A table of maximum zone-centre phonon frequency without LO shift, basal-plane product of resistivity and mean free path, density of states near the Fermi level and mean nearest-neighbour distance for crystals that contain aluminium

Using the unnamed code with PBEsol, the maximum zone-centre phonon frequency without LO shift, basal-plane product of resistivity and mean free path, density of states near the Fermi level and mean nearest-neighbour distance were calculated for 9 crystals that contain aluminium. The table below shows what came out.

```
crystal    structure  max. phonon at Γ, no LO shift (cm⁻¹)  basal-plane product of resistivity and mean free path (×10⁻¹⁶ Ω m²)  DOS within 0.2 eV of the Fermi level (states/eV per atom)  mean nearest-neighbour distance (Å)
TiAl4Cu       I4/mmm                                   412                                                                 13.9                                                      0.886                                 2.62
Al3NiPtIr       P4mm                                   403                                                                 11.8                                                      0.314                                 2.55
Al3CoNiRh       P4mm                                   397                                                                 11.5                                                      0.447                                 2.49
Al3Ni2Ru       P-3m1                                   369                                                                 10.9                                                      0.518                                 2.50
Al3AgPtRh       P4mm                                   352                                                                 10.3                                                      0.357                                 2.62
Al3NiRh2       P-3m1                                   333                                                                  9.3                                                      0.624                                 2.53
Al2Ni3Cu      P4/mmm                                   360                                                                  7.5                                                      0.516                                 2.45
AlNiCu2       P4/mmm                                   321                                                                  7.4                                                      0.466                                 2.50
Ti2AlAg       I4/mmm                                   325                                                                  6.6                                                      1.194                                 2.78
```

As a rule, crystals with a higher maximum zone-centre phonon frequency without LO shift also have a larger basal-plane product of resistivity and mean free path, though the rule does not hold in every case. One exception is given by Al2Ni3Cu and Al3AgPtRh, with values of maximum zone-centre phonon frequency without LO shift of 360 cm⁻¹ and 352 cm⁻¹ and values of basal-plane product of resistivity and mean free path of 7.5 ×10⁻¹⁶ Ω m² and 10.3 ×10⁻¹⁶ Ω m². Here the crystal with the higher maximum zone-centre phonon frequency without LO shift, Al2Ni3Cu, has the smaller basal-plane product of resistivity and mean free path. Among these crystals, the basal-plane product of resistivity and mean free path is largest for TiAl4Cu, where it reaches 13.9 ×10⁻¹⁶ Ω m². It is smallest for Ti2AlAg, at 6.6 ×10⁻¹⁶ Ω m².